The table lists the minimum direct gaps of 10 crystals that contain aluminium. The values were calculated with PBEsol in CP2K 2026.2. Structure relaxation was done earlier, with PBE. The mean atomic mass comes from the formula alone, not from the calculations.

| crystal | structure | mean atomic mass (u) | minimum direct gap (eV) |
|---|---|---|---|
| AlAsO4 | P3_121 | 28 | 3.842 |
| GaAlN2 | Cm | 31 | 2.725 |
| NbAlO4 | P2_1 | 31 | 2.632 |
| ScAlN2 | C2/m | 25 | 2.379 |
| Al2S3 | R-3 | 30 | 2.313 |
| SrTiAl2O6 | R32 | 29 | 1.956 |
| InAlN2 | Cm | 42 | 1.104 |
| YScAlN3 | C2/m | 34 | 1.056 |
| Y2Sc3AlN6 | Cm | 35 | 0.635 |
| Al6GaSb7 | R3m | 77 | 0.528 |

The mean atomic mass and the minimum direct gap tend to move in opposite directions. A higher mean atomic mass usually goes with a smaller minimum direct gap. GaAlN2 goes against this tendency when set beside SrTiAl2O6. Its mean atomic mass is higher (31 u against 29 u). Its minimum direct gap is larger (2.725 eV against 1.956 eV).

These calculations do not tell whether each crystal can be made. Some are known only on paper.